**Computed maximum shift of a host atom and outward shift of the neighbours of point defects in crystals that contain antimony**

For 14 point defects in crystals that contain antimony, the maximum shift of a host atom and outward shift of the neighbours given below were calculated with PBE using VASP.

```
crystal	crystal structure	defect	max. shift of a host atom (Å)	mean outward shift of neighbours (Å)
Sb3As	R-3m	As vacancy, +1.5% biaxial strain in the (0001) plane, cell of 31 atoms	0.487	-0.49
Ga2SbP	P-4m2	Sb vacancy, cell of 31 atoms	0.673	-0.46
AlSb	wurtzite	Sb vacancy, +1% biaxial strain in the (0001) plane, cell of 35 atoms	0.693	-0.29
GaSb	wurtzite	Ga-on-Sb antisite, cell of 36 atoms	0.170	-0.16
ScAlSb2	R3m	Al-on-Sb antisite (next to 3 Al and 1 Sc), cell of 28 atoms	0.549	-0.15
Al4GaInSb6	P3m1	Al-on-Sb antisite (site 4 of 6), cell of 36 atoms	0.168	-0.13
AlInBiSb	R3m	Al-on-Sb antisite, cell of 28 atoms	0.171	-0.12
SbAs4	C2/m	As-on-Sb antisite, cell of 30 atoms	0.141	-0.07
CaGa2Sb2	R-3m	Ca vacancy, cell of 34 atoms	0.089	-0.05
Mg2GaIr4Sb	R-3m	Ir vacancy (14-fold site), cell of 31 atoms	0.118	-0.04
Al3In3Sb4P2	P3m1	P vacancy (next to 4 Al), cell of 35 atoms	0.926	-0.02
Al3In3SbAs5	Cm	Sb-on-In antisite (site 2 of 3), cell of 36 atoms	0.205	0.09
Ga3In3Sb4P2	C222	In-on-P antisite (site 2 of 2), cell of 24 atoms	0.274	0.16
NiSbTe4	P2/m	Sb-on-Ni antisite, cell of 24 atoms	0.369	0.36
```

The P vacancy in Al3In3Sb4P2 has the largest maximum shift of a host atom in the table, 0.926 Å, and the Ca vacancy in CaGa2Sb2 the smallest, 0.089 Å. No clear link between outward shift of the neighbours and maximum shift of a host atom can be seen in these values. Of the crystals listed, 3 contain phosphorus. Their mean maximum shift of a host atom is 0.624 Å, compared with 0.287 Å for the others.